The following table holds calculated density, formation energy and mean nearest-neighbour distance for 18 crystals of two elements. The calculations used PET-MAD-S 1.6+D3(BJ) and were run in UPET 0.3.1. The mean atomic mass is not a result of the calculations but follows directly from the formula.

| crystal | density (g/cm³) | mean atomic mass (u) | formation energy (eV/atom) | mean nearest-neighbour distance (Å) |
|---|---|---|---|---|
| MoSn2 (P6_222) | 9.7 | 111.1 | 0.1592 | 2.86 |
| BiF3 (Fm-3m) | 9.6 | 66.5 | -2.4588 | 2.46 |
| WSe2 (P6_3/mmc) | 9.1 | 113.9 | -0.6268 | 2.53 |
| HfSe2 (Pa-3) | 7.9 | 112.1 | -1.2818 | 2.68 |
| WS2 (P6_3/mmc) | 7.6 | 82.7 | -1.0106 | 2.41 |
| GaN (rock salt) | 7.5 | 41.9 | -0.2867 | 2.10 |
| Sb2Te3 (Pnma) | 6.2 | 125.3 | -0.1142 | 2.87 |
| Sn3N4 (P6_3/m) | 5.9 | 58.9 | 0.1501 | 2.03 |
| TiSe5 (Cmcm) | 5.1 | 73.8 | -0.6561 | 2.50 |
| MoS2 (R3m) | 5.0 | 53.4 | -1.0745 | 2.40 |
| In2S3 (R-3c) | 4.9 | 65.2 | -0.8393 | 2.55 |
| SnS2 (Fd-3m) | 4.4 | 60.9 | -0.6041 | 2.57 |
| CdCl2 (CdI2 type) | 4.1 | 61.1 | -1.4208 | 2.64 |
| CuCl (P4_2/ncm) | 4.0 | 49.5 | -0.5403 | 2.14 |
| SnS2 (I-42d) | 3.8 | 60.9 | -0.4994 | 2.40 |
| Li3Sb (Fm-3m) | 3.5 | 35.6 | -0.7663 | 2.79 |
| Si3N4 (P6_3/m) | 3.2 | 20.0 | -1.3622 | 1.73 |
| C5Cl4 (P2_1/c) | 2.0 | 22.4 | -0.0791 | 1.54 |

No crystal here exceeds Sb2Te3 in mean nearest-neighbour distance, and none falls below C5Cl4. Crystals with a larger mean nearest-neighbour distance tend to have a higher mean atomic mass as well, though not without exception.

The tendency does not hold for Li3Sb and WS2. Although Li3Sb has a larger mean nearest-neighbour distance (2.79 Å, compared with 2.41 Å), its mean atomic mass is lower: 35.6 u against 82.7 u. A nearly equal mean nearest-neighbour distance, 2.53 Å for WSe2 and 2.57 Å for SnS2 (Fd-3m), does not mean a similar mean atomic mass. The values are 113.9 u and 60.9 u.